For 11 crystals that contain rubidium, I calculated the band gap and mean nearest-neighbour distance with PBEsol, using Quantum ESPRESSO 7.5. The values are collected below. For clarity, the mean atomic mass is derived from the formula and is not a calculated result.

```
crystal        structure  band gap (eV)  mean nearest-neighbour distance (Å)  mean atomic mass (u)
RbAu           CsCl type           0.00                                3.482                   141
CsRbInAgI6         F-43m           0.00                                3.165                   120
Cs3RbIBrCl2       P4/mmm           4.14                                3.523                    95
RbBr         zinc blende           4.16                                3.310                    83
RbK2BiCl6          Fm-3m           3.81                                2.989                    59
RbCaHfNbO6         F-43m           2.49                                2.167                    49
RbK2ScCl6          Fm-3m           4.13                                2.799                    42
Rb3KH4             Pm-3m           2.39                                2.924                    37
Rb2BaMgP2O8        P-3m1           5.22                                1.853                    37
Rb2SiF6            Fm-3m           7.25                                1.996                    35
RbNaCO3             P3m1           2.96                                1.755                    28
```

RbNaCO3 shows the smallest mean nearest-neighbour distance (1.755 Å), and Cs3RbIBrCl2 the largest (3.523 Å). The mean atomic mass and the mean nearest-neighbour distance broadly rise together. Crystals with a higher mean atomic mass mostly also have a larger mean nearest-neighbour distance. This does not hold for RbCaHfNbO6 and Rb3KH4. Although the mean atomic mass of RbCaHfNbO6 is higher (49 u compared with 37 u), its mean nearest-neighbour distance is smaller (2.167 Å compared with 2.924 Å). With PBEsol, calculated band gaps tend to be smaller than the measured values. Whether each of these crystals can be synthesised is not something these calculations reveal, and some of them exist only on paper.